### Computed maximum atomic spin moment, work function and surface energy for films that contain gold

This table gives calculated maximum atomic spin moment, work function and surface energy for 9 films that contain gold. The calculations used PBEsol and were run in Quantum ESPRESSO.

```
crystal        crystal structure    film  max. spin moment of an atom (μB)  work function (eV)  surface energy (J/m²)
MnAu4(110)                  I4/m   4.5 Å                             3.961                 5.1                   1.33
CrAu3(111)            Cu3Au type   4.7 Å                             3.703                 5.1                   1.09
Fe2CoAu(110)                Pmmm   6.4 Å                             2.794                 5.0                   1.92
Mn2AuIr(110)              P4/mmm   7.9 Å                             3.817                 4.8                   2.08
Mn3AuPd2(010)               Cmmm  18.1 Å                             4.100                 4.5                   1.77
MnAu2(110)                I4/mmm   9.4 Å                             4.003                 4.8                   1.24
Co3Au(111)            Cu3Au type   8.4 Å                             1.877                 5.2                   1.81
BaMnAu2(110)              P4/mmm   9.7 Å                             4.054                 2.7                   0.47
TiAu2(001)                I4/mmm   4.2 Å                             0.286                 5.1                   1.74
```

Where the work function is larger, the maximum atomic spin moment is usually smaller. MnAu4(110) and Fe2CoAu(110) are an exception. MnAu4(110) has a larger work function than Fe2CoAu(110) (5.1 eV and 5.0 eV), but a larger maximum atomic spin moment (3.961 μB and 2.794 μB). Averaged over the 5 crystals that contain manganese, the maximum atomic spin moment is 3.987 μB. For the others it is 2.165 μB.